# Maximum atomic spin moment, surface energy and work function calculated for films with (110) faces

In this example, 10 films with (110) faces are compared. Their maximum atomic spin moment, surface energy and work function were calculated with PBEsol, using VASP 6.6.1.

| crystal | crystal structure | film | max. spin moment of an atom (μB) | surface energy (J/m²) | work function (eV) |
|---|---|---|---|---|---|
| NdB6(110) | Pm-3m | 5.8 Å | 3.13 | 2.9 | 5.03 |
| V2FeRu(110) | P4/mmm | 8.3 Å | 1.17 | 2.7 | 4.74 |
| Fe2Co3Ni(110) | Pmm2 | 6.0 Å | 2.74 | 2.5 | 5.08 |
| TiNi2W(110) | P4/mmm | 3.7 Å | 0.00 | 2.4 | 4.15 |
| Fe2CoPd(110) | P4/mmm | 7.6 Å | 2.95 | 2.4 | 4.78 |
| MnAl(110) | P4/mmm | 7.7 Å | 2.72 | 2.2 | 4.60 |
| Fe2PdRu(110) | P4/mmm | 4.2 Å | 3.05 | 2.2 | 4.82 |
| FeNi2Pt(110) | Imma | 8.5 Å | 3.02 | 2.1 | 5.28 |
| FeNiPt2(110) | Pmmm | 8.6 Å | 3.09 | 2.0 | 5.32 |
| MgFeCuMo(110) | P4mm | 7.5 Å | 2.67 | 1.7 | 4.03 |

The smallest maximum atomic spin moment in this set, 0.00 μB, belongs to TiNi2W(110), and the largest maximum atomic spin moment, 3.13 μB, belongs to NdB6(110). It can be seen that maximum atomic spin moment and work function mostly rise together: the crystals with a larger maximum atomic spin moment usually have a larger work function. Not all crystals follow the trend, as NdB6(110) and FeNi2Pt(110) show. The maximum atomic spin moment is larger for NdB6(110) (3.13 μB versus 3.02 μB), but the work function of NdB6(110), 5.03 eV, is smaller than that of FeNi2Pt(110), 5.28 eV.